## Effective electron mass and band gap computed for a set of crystals that contain zinc

We ran LDA+U calculations in VASP on 10 crystals that contain zinc and collected their effective electron mass and band gap in the table below. Before these calculations, all structures had been relaxed with r2SCAN. No calculation is needed for the mean atomic mass: it follows from the chemical formula.

| crystal | mean atomic mass (u) | electron mass (mₑ) | band gap (eV) |
|---|---|---|---|
| MgZnTeSe (Cc) | 74 | 0.132 | 1.7 |
| Mg3ZnTe2Se2 (C2) | 69 | 0.150 | 1.9 |
| ZnAg2SiS4 (Pmn2_1) | 55 | 0.193 | 1.2 |
| Li2ZnSiS4 (Pmn2_1) | 29 | 0.295 | 2.8 |
| MgZn2CdO4 (R3m) | 41 | 0.184 | 0.7 |
| Zn2TeSe (I-42d) | 84 | 0.094 | 1.3 |
| MgZnO2 (R-3m) | 30 | 0.289 | 2.8 |
| MgZn3Te2Se2 (C2) | 79 | 0.112 | 1.5 |
| CaZnO2 (R-3m) | 34 | 0.329 | 2.6 |
| Zn2CdWO6 (Imm2) | 52 | 0.427 | 1.4 |

The effective electron mass ranges from 0.094 mₑ for Zn2TeSe up to 0.427 mₑ for Zn2CdWO6. If you sort by effective electron mass, you will see the mean atomic mass fall as the effective electron mass rises for most of the crystals, though not for every one. An exception to watch for is Zn2CdWO6. Its effective electron mass of 0.427 mₑ is above the 0.289 mₑ of MgZnO2, and still its mean atomic mass (52 u) is higher than that of MgZnO2 (30 u). Split the table in two: the 4 crystals that contain selenium average 0.122 mₑ in effective electron mass, and the rest average 0.286 mₑ.